Crystals that contain arsenic: estimated Vickers hardness and mean nearest-neighbour distance

This table covers 7 crystals that contain arsenic. The columns give estimated Vickers hardness and mean nearest-neighbour distance, calculated with PET-OMat-S in UPET.

| crystal | estimated Vickers hardness (GPa) | mean nearest-neighbour distance (Å) |
|---|---|---|
| Al3GaB2As4P2 (Cm) | 8 | 2.22 |
| AlGa4As5 (R3m) | 6 | 2.49 |
| Al2InAsP2 (I-4m2) | 6 | 2.44 |
| Al3InSbAsP2 (Pmm2) | 5 | 2.47 |
| AlGa3SbAs3 (P3m1) | 5 | 2.52 |
| Ga2InAs3 (I-4m2) | 5 | 2.53 |
| In5Sb2AsP2 (Cm) | 4 | 2.66 |

In5Sb2AsP2 has the largest mean nearest-neighbour distance in the table, 2.66 Å. The smallest mean nearest-neighbour distance belongs to Al3GaB2As4P2, with 2.22 Å. Where the mean nearest-neighbour distance is larger, the estimated Vickers hardness is mostly lower. AlGa4As5 does not follow this. Its mean nearest-neighbour distance is larger than that of Al3InSbAsP2, 2.49 Å against 2.47 Å. Yet its estimated Vickers hardness is higher: 6 GPa against 5 GPa.